## The density and volume per atom of elemental crystals

Here we collect the density and volume per atom of 19 elemental crystals. Every value was calculated with BLYP+D3(BJ), using the unnamed plane-wave code.

```
crystal  structure  density (g/cm³)  volume per atom (Å³)
Cu             fcc             9.49                  11.1
Al             hcp             2.84                  15.8
Ti          P6/mmm             5.17                  15.4
In             bcc             7.01                  27.2
Cu            Cmcm             9.01                  11.7
Co             hcp             9.26                  10.6
Ge         diamond             5.15                  23.4
C             R-3m             2.26                   8.8
Rb          I4/mmm             1.78                  79.7
Ge        I4_1/amd             6.29                  19.2
Sn            Immm             7.13                  27.6
I             Fmmm             5.62                  37.5
Sn          I4/mmm             7.13                  27.6
C           P6/mmm             2.19                   9.1
Au             bcc            18.48                  17.7
Os             fcc            22.11                  14.3
Bi             bcc            11.41                  30.4
V              bcc             6.87                  12.3
Ni             fcc             9.25                  10.5
```

Of all the crystals in the table, Rb has the largest volume per atom at 79.7 Å³, while C (R-3m) has the smallest volume per atom at 8.8 Å³. Sorting by volume per atom leaves the density scattered without a clear pattern. A crystal's density equals the mean atomic mass over the volume per atom. In practice the mass is given in u and the volume in Å³, and the quotient times 1.6605 is the density in g/cm³.